## A look at formation energies in crystals of space group R32

Calculations with PBEsol, run in Quantum ESPRESSO, supplied the formation energies of the 12 crystals of space group R32 collected in the table below. Unlike the other columns, the mean atomic mass needs no calculation of this kind, since it comes straight from the formula. Calculations of this kind cannot tell whether all of these crystals can actually be made, and some of them exist only on paper.

```
crystal     mean atomic mass (u)  formation energy (eV/atom)
Cr3Ga2Mo3                     73                      -0.092
PtRh5B6                       65                      -0.355
GaAg3O3                       63                      -0.411
Mn3Fe8Co                      56                      -0.013
AlGaS3                        39                      -0.846
CaZrFe2O6                     34                      -2.228
VGaO3                         34                      -2.082
Al2GaInO6                     33                      -2.373
LiFe2AgO6                     32                      -1.002
LaFe3B4O12                    27                      -2.162
CaTiAl2O6                     24                      -2.972
ScAl3O6                       22                      -3.167
```

In most cases, the crystals with the higher mean atomic mass are also the ones with the higher formation energy. Not every crystal follows suit. Although CaZrFe2O6 exceeds LiFe2AgO6 in mean atomic mass, with 34 u against 32 u, its formation energy of -2.228 eV/atom is lower than that of LiFe2AgO6, which is -1.002 eV/atom. The highest formation energy in the table belongs to Mn3Fe8Co, at -0.013 eV/atom, while ScAl3O6 sits at the other end with -3.167 eV/atom. A mean formation energy of -2.050 eV/atom for the 8 crystals that contain oxygen stands against -0.327 eV/atom for all the others.